Summary: change in volume per atom and gap between filled and empty levels of point defects in crystals that contain oxygen

The table lists the change in volume per atom and gap between filled and empty levels of 8 point defects in crystals that contain oxygen, which I calculated with revPBE in SIESTA.

| crystal | crystal structure | defect | change in volume (%) | gap between filled and empty levels (eV) |
|---|---|---|---|---|
| ScSbO4 | I-4 | 6.25% F | -0.129 | 0.73 |
| TiO2 | P4_2/mnm | N-doped, −1.2% biaxial strain in the (001) plane, cell of 24 atoms | 0.530 | 0.50 |
| MgZnO2 | P4/mmm | Cu-doped, −1.5% biaxial strain in the (001) plane, cell of 32 atoms | 0.530 | 0.14 |
| TaNbO5 | Pm | Zr-doped, cell of 28 atoms | 1.802 | 0.00 |
| Mn3O4 | I4_1/amd | Cd-doped, cell of 28 atoms | 1.820 | 0.32 |
| BaZr2PbO6 | Pmm2 | 16.7% F | 2.638 | 0.00 |
| MgZn4O5 | R3m | 25% Ga | 2.929 | 0.00 |
| ZrTiPb2O6 | P4mm | 16.7% Cl | 43.517 | 0.00 |

Most crystals with a larger gap between filled and empty levels have a smaller change in volume per atom. Cd-doped Mn3O4 and Cu-doped MgZnO2 go against this. Cd-doped Mn3O4 has the larger gap between filled and empty levels of the two (0.32 eV against 0.14 eV), but its change in volume per atom of 1.820 % is larger than the 0.530 % of Cu-doped MgZnO2.